**Crystals that contain thallium: band gap, volume per atom and formation energy**

The table below lists the band gap, volume per atom and formation energy of 10 crystals that contain thallium, all calculated with LDA in Quantum ESPRESSO.

```
crystal      structure  band gap (eV)  volume per atom (Å³)  formation energy (eV/atom)
Tl2BiSb          P-4m2          0.000                  37.1                        0.20
TlSbTe2           R-3m          0.000                  31.2                       -0.19
Tl3Pb         P6_3/mmc          0.000                  27.5                        0.01
Cs2Tl2Br3F3        R3m          1.869                  27.0                       -1.87
InTlSe2         I4/mcm          0.183                  25.7                       -0.47
MgTl3         P6_3/mmc          0.000                  25.2                       -0.01
Tl3Ge         P6_3/mmc          0.000                  25.0                        0.17
RbTlO2            R-3m          1.017                  15.9                       -1.29
KTlO2             R-3m          1.026                  14.9                       -1.34
NaTlO2            R-3m          0.688                  12.9                       -1.33
```

Along NaTlO2 0.688 eV, KTlO2 1.026 eV, RbTlO2 1.017 eV the band gap does not follow a single direction. Crystals whose band gap is larger mostly turn out to have a lower formation energy. One exception concerns RbTlO2 and NaTlO2. The band gap is larger for RbTlO2 (1.017 eV) than for NaTlO2 (0.688 eV), while the formation energy of RbTlO2, at -1.29 eV/atom, is higher than that of NaTlO2, at -1.33 eV/atom. Averaged over the 3 crystals that contain oxygen, the band gap is 0.910 eV, compared with 0.293 eV for the rest.